The table below lists the band gap and mean nearest-neighbour distance of 18 crystals that contain sulfur, calculated at the r2SCAN+rVV10 level with the unnamed code. The mean atomic mass column comes from the formula alone and involves no calculation.

```
crystal      structure  mean atomic mass (u)  band gap (eV)  mean nearest-neighbour distance (Å)
MgS               Cmcm                  28.2          3.428                                 2.54
Ca2Ti2SO5         Amm2                  28.8          2.326                                 1.99
AlS           P6_3/mmc                  29.5          1.854                                 2.31
MnCr2S4         spinel                  41.0          1.067                                 2.39
Al2Si2TeS         P2/m                  45.0          1.267                                 2.39
As2SeS2             Cm                  58.6          0.763                                 2.39
CdZnS2             R3m                  60.5          1.756                                 2.39
ZnSnS2              Pm                  62.1          0.000                                 2.35
TaCu3S4          P-43m                  62.5          2.063                                 2.32
NbW2MoS8         P-6m2                  67.8          0.000                                 2.42
MoSeS             P3m1                  69.0          0.218                                 2.46
Sn4Se3S5            Cm                  72.7          1.234                                 2.61
Ti4Te3Se3S2       P3m1                  72.9          0.000                                 2.58
ZnPbS2            P3m1                  84.2          0.963                                 2.45
GeSb2Te2S2       I-4m2                  90.8          0.000                                 2.82
In8MoSe6S         P3m1                  95.0          0.000                                 2.62
Sb4Te3S3          C2/m                  96.6          0.000                                 2.76
Bi4TeSO4          Cmmm                 106.0          0.605                                 2.52
```

The largest mean nearest-neighbour distance belongs to GeSb2Te2S2 (2.82 Å) and the smallest to Ca2Ti2SO5 (1.99 Å). A higher mean atomic mass tends to go with a larger mean nearest-neighbour distance, although not in every case. This does not hold for every pair. TaCu3S4 has the higher mean atomic mass (62.5 u against 28.2 u for MgS), yet its mean nearest-neighbour distance is smaller: 2.32 Å against 2.54 Å.

Whether each of these crystals can actually be prepared is not shown by such calculations, and some of them are purely hypothetical.